## Worked example: substitution energy and distance to the site's neighbours of point defects in crystals that contain arsenic

We look at 21 point defects in crystals that contain arsenic. The table gives their substitution energy and distance to the site's neighbours. The values were calculated in VASP 6.6.1 with PBE.

| crystal | crystal structure | defect | substitution energy (eV) | mean distance to neighbours (Å) |
|---|---|---|---|---|
| GaInAs2 | P-4m2 | S-doped, cell of 32 atoms | 0.028 | 2.61 |
| GaIn3As2P2 | P-4m2 | Sn-doped, cell of 32 atoms | 0.909 | 2.69 |
| GaInSbAs | P3m1 | Se-doped, cell of 36 atoms | -0.358 | 2.72 |
| AlGa2As3 | P3m1 | Pb-doped, cell of 24 atoms | 1.650 | 2.75 |
| Al3AsN2 | Imm2 | Te-doped, cell of 30 atoms | 1.142 | 2.69 |
| GaAlAs2 | R3m | Si-doped, cell of 28 atoms | 1.440 | 2.43 |
| Be2SiGeAs4 | I-4 | Ga-doped, cell of 40 atoms | 0.139 | 2.46 |
| TaNb2AsP2 | Cm | S-doped, cell of 36 atoms | -0.008 | 2.56 |
| Cu2AuAsS4 | P-42m | Mg-doped, cell of 32 atoms | -2.891 | 2.44 |
| AlGaAsN | R3m | Te-doped, cell of 28 atoms | 0.661 | 2.60 |
| Al2AsP | P-3m1 | Be-doped, cell of 48 atoms | 1.205 | 2.55 |
| B2AsN | P-4m2 | S-doped, cell of 32 atoms | -0.099 | 1.94 |
| AlBAs2 | R3m | Si-doped, cell of 28 atoms | -0.232 | 2.48 |
| In3AsP2 | P3m1 | Ru-doped, cell of 24 atoms | 1.503 | 2.31 |
| PtAs2 | Pa-3 | Ir-doped, cell of 24 atoms | 0.344 | 2.49 |
| Mg2CdAsP | P3m1 | Cu-doped, cell of 30 atoms | 0.185 | 2.47 |
| SbAsTe2Se | C2 | Br-doped, cell of 30 atoms | -0.282 | 3.26 |
| TaAs | I4_1md | Sn-doped, cell of 36 atoms | 2.250 | 2.74 |
| Al2SbAs | P3m1 | Sn-doped, cell of 36 atoms | 1.043 | 2.64 |
| Ga2SbAs | R3m | Ge-doped, cell of 28 atoms | 0.750 | 2.49 |
| AlIn2As3 | I-4m2 | Si-doped, cell of 30 atoms | 1.706 | 2.47 |

Sn-doped TaAs has the highest substitution energy in the table, 2.250 eV. The lowest substitution energy belongs to Mg-doped Cu2AuAsS4, with -2.891 eV. Is the substitution energy related to the distance to the site's neighbours here? The table shows no clear link. Ga-doped Be2SiGeAs4 and Mg-doped Cu2AuAsS4 have nearly the same distance to the site's neighbours, 2.46 Å and 2.44 Å. Their substitution energy differs clearly: 0.139 eV against -2.891 eV.